## Calculated mean nearest-neighbour distance, elastic constant C44, elastic constant C13 and Young's modulus of crystals that contain beryllium

Calculations with PET-MAD-S 1.6 in UPET provided the mean nearest-neighbour distance, elastic constant C44, elastic constant C13 and Young's modulus of the 17 crystals that contain beryllium in the table.

\begin{tabular}{lrrrrr}
\hline
crystal & structure & mean nearest-neighbour distance (Å) & C44 (GPa) & C13 (GPa) & Young's modulus (GPa) \\
\hline
CaBe2N2 & P-3m1 & 1.8698 & 157.08 & 72 & 330.49 \\
Be5TeS4 & I-4m2 & 2.1541 & 72.99 & 62 & 137.88 \\
BeGeAs2 & I-42d & 2.3058 & 63.52 & 45 & 123.46 \\
Be4CdS5 & R3m & 2.1351 & 37.94 & 40 & 120.02 \\
BeGeAs2 & R3m & 2.3123 & 44.00 & 26 & 118.36 \\
BeGeAs2 & P3m1 & 2.3186 & 37.38 & 23 & 114.66 \\
Zn2Be2SeS3 & P3m1 & 2.2045 & 38.78 & 40 & 109.76 \\
BeSnAs2 & R3m & 2.3968 & 34.33 & 29 & 98.71 \\
Zn3BeSeS3 & R3m & 2.2614 & 33.87 & 41 & 96.19 \\
BePbAs2 & R3m & 2.4202 & 29.48 & 30 & 85.89 \\
Na2Be2SbAs & P-6m2 & 2.5961 & 15.54 & 7 & 69.70 \\
Be2Cd2Te3Se & R3m & 2.4694 & 20.51 & 29 & 59.30 \\
La2Be3Sb4 & P-6m2 & 2.5763 & 15.49 & 21 & 54.65 \\
BeAgSb & P6\_3mc & 2.4745 & 16.13 & 24 & 48.30 \\
LiBe2GePb & P4/nmm & 2.5446 & 17.88 & 32 & 42.19 \\
MgBeCd2Te4 & P3m1 & 2.6778 & 11.83 & 25 & 39.41 \\
BeCd4Te5 & R3m & 2.7154 & 11.67 & 28 & 37.15 \\
\hline
\end{tabular}

CaBe2N2 has the highest elastic constant C44 of all entries, 157.08 GPa, while BeCd4Te5 has the lowest elastic constant C44, 11.67 GPa. With some exceptions, the crystals with a higher elastic constant C44 are also those with a higher Young's modulus. An exception is LiBe2GePb: its elastic constant C44 is higher than that of Na2Be2SbAs (17.88 GPa against 15.54 GPa), yet its Young's modulus is lower (42.19 GPa against 69.70 GPa). In the series BeGeAs2 (R3m) 44.00 GPa, BeSnAs2 34.33 GPa, BePbAs2 29.48 GPa, one element is replaced by the next member down its group, and the elastic constant C44 decreases at each step.

These results do not show that every listed crystal can be prepared. Some of the structures are hypothetical.